### Calculated gap between filled and empty levels and maximum atomic spin moment of point defects in crystals that contain oxygen

The table below lists 6 point defects in crystals that contain oxygen with their gap between filled and empty levels and maximum atomic spin moment, all calculated with MGGAC in VASP 6.6.1. All geometries come from an earlier relaxation with HSE06.

```
crystal   crystal structure                      defect  gap between filled and empty levels (eV)  max. spin moment of an atom (μB)
CaSiO3     cubic perovskite   H-doped, cell of 40 atoms                                     1.038                             0.195
SiO2                  I-42d                      25% Bi                                     1.030                             0.283
Li2O                   Pnma  Cd-doped, cell of 48 atoms                                     0.449                             0.283
Sr3V2O8                R-3m   P-doped, cell of 52 atoms                                     1.313                             0.360
In2Si2O7               C2/m   B-doped, cell of 44 atoms                                     1.313                             0.655
MgO               rock salt                     3.7% Nb                                     1.738                             2.126
```

There is a tendency for the maximum atomic spin moment to be larger where the gap between filled and empty levels is larger. H-doped CaSiO3 and Cd-doped Li2O go against this: the gap between filled and empty levels of H-doped CaSiO3 is larger (1.038 eV against 0.449 eV), yet its maximum atomic spin moment is smaller (0.195 μB against 0.283 μB). MgO with 3.7% Nb has the largest gap between filled and empty levels in the table at 1.738 eV, and Cd-doped Li2O the smallest gap between filled and empty levels at 0.449 eV.